The table lists the formation energy and mean nearest-neighbour distance of 14 crystals that contain yttrium, calculated with SevenNet-l3i5 in SevenNet. The formula alone fixes the mean atomic mass, so this column does not depend on the calculations.

| crystal | mean atomic mass (u) | formation energy (eV/atom) | mean nearest-neighbour distance (Å) |
|---|---|---|---|
| YFe3 (R-3m) | 64.1 | -0.1372 | 2.5945 |
| YGaBN3 (P3m1) | 35.2 | -0.4037 | 1.8194 |
| YB6 (Pm-3m) | 22.0 | -0.4066 | 1.8290 |
| Y3Sc2InN6 (Cm) | 46.3 | -1.4291 | 2.3152 |
| Y4SbAsS3 (P-6m2) | 72.1 | -1.5048 | 2.8141 |
| Y2ZrPbO6 (I-42m) | 57.2 | -2.6692 | 2.2226 |
| YAl6GaO12 (P1) | 25.6 | -2.8585 | 1.8246 |
| YScAl2O6 (P4/mmm) | 28.4 | -3.0166 | 1.9918 |
| YSc2AlO6 (P-6m2) | 30.2 | -3.2004 | 2.0328 |
| YScTa2O8 (P2) | 52.0 | -3.2071 | 1.9815 |
| LaYSi2O7 (C2/m) | 36.0 | -3.2076 | 1.7687 |
| Y2O3 (P4_2/mcm) | 45.2 | -3.2163 | 2.2611 |
| La2YAl3O9 (P-3m1) | 39.4 | -3.2663 | 2.0411 |
| LuYAl2O6 (Pmma) | 41.4 | -3.3024 | 1.9665 |

The mean nearest-neighbour distance ranges from 1.7687 Å for LaYSi2O7 to 2.8141 Å for Y4SbAsS3. As a rule, the mean atomic mass is higher where the mean nearest-neighbour distance is larger. Compare YB6 with LaYSi2O7: the mean nearest-neighbour distance is 1.8290 Å for YB6 and 1.7687 Å for LaYSi2O7, while the mean atomic mass is 22.0 u and 36.0 u. So the crystal with the larger mean nearest-neighbour distance here has the lower mean atomic mass. YScAl2O6 and YScTa2O8 have nearly the same mean nearest-neighbour distance (1.9918 Å and 1.9815 Å) but clearly different mean atomic masses (28.4 u and 52.0 u).